Calculations with revTPSS in VASP 6.6.1 provided the formation energy and Fermi velocity of 6 crystals of space group I4/mmm, which are summarized in the table below. Note on the table: the mean atomic mass follows from the formula and is not an output of the calculations.

```
crystal	formation energy (eV/atom)	mean Fermi velocity (×10⁵ m/s)	mean atomic mass (u)
NiCu3	0.016	5.5	62.33
Cu3Pt	-0.115	7.4	96.43
NbMo2	-0.101	7.8	94.94
NbW2	-0.040	8.1	153.53
CaGe2	-0.416	8.7	61.78
AlCu3	-0.186	9.6	54.41
```

When the crystals are compared pairwise, the one with the higher Fermi velocity mostly has the lower formation energy. Not every pair follows the rule. For NbW2 the Fermi velocity is 8.1 ×10⁵ m/s and for Cu3Pt it is 7.4 ×10⁵ m/s, yet the formation energy of NbW2 (-0.040 eV/atom) is higher than that of Cu3Pt (-0.115 eV/atom). Among these crystals, AlCu3 has the highest Fermi velocity (9.6 ×10⁵ m/s), while NiCu3 has the lowest (5.5 ×10⁵ m/s).